Longitudinal speed of sound and shear modulus for a set of crystals of space group Amm2

The values in the table come from PET-OMAD-S calculations in UPET 0.3.1 and give the longitudinal speed of sound and shear modulus of 10 crystals of space group Amm2. Unlike the other values, the mean atomic mass follows from the formula and requires no calculation.

```
crystal       longitudinal speed of sound (km/s)  mean atomic mass (u)  shear modulus (GPa)
K5PS4Cl2                                     3.6                 35.47                  8.2
Ti4NbW2MoSi8                                 6.2                 60.79                 70.6
TaNb4CN4                                     7.5                 62.06                182.2
V2Ru3MoSi3                                   6.8                 65.03                102.7
Al2InBSb2As2                                 4.5                 71.62                 30.5
Nb2Ru3MoSi3                                  6.6                 74.36                108.0
Sc3Ta3Ga2N2                                  5.1                 84.52                 76.3
ZnCd3TeSe2S                                  3.6                 90.03                 16.9
Hf2Ru3MoSi3                                  5.8                 93.38                103.8
Ta2Ru3MoSi3                                  6.0                 93.92                111.9
```

The longitudinal speed of sound and the shear modulus largely go together: a higher longitudinal speed of sound usually comes with a higher shear modulus. Compared with Ta2Ru3MoSi3, V2Ru3MoSi3 has a higher longitudinal speed of sound, 6.8 km/s against 6.0 km/s, but a shear modulus that is lower, 102.7 GPa against 111.9 GPa. Likewise, Ti4NbW2MoSi8 has a higher longitudinal speed of sound than Hf2Ru3MoSi3 (6.2 km/s versus 5.8 km/s) and still has a shear modulus that is lower, with 70.6 GPa against 103.8 GPa. The 3 crystals that contain niobium have a mean longitudinal speed of sound of 6.8 km/s, the others a mean of 5.1 km/s.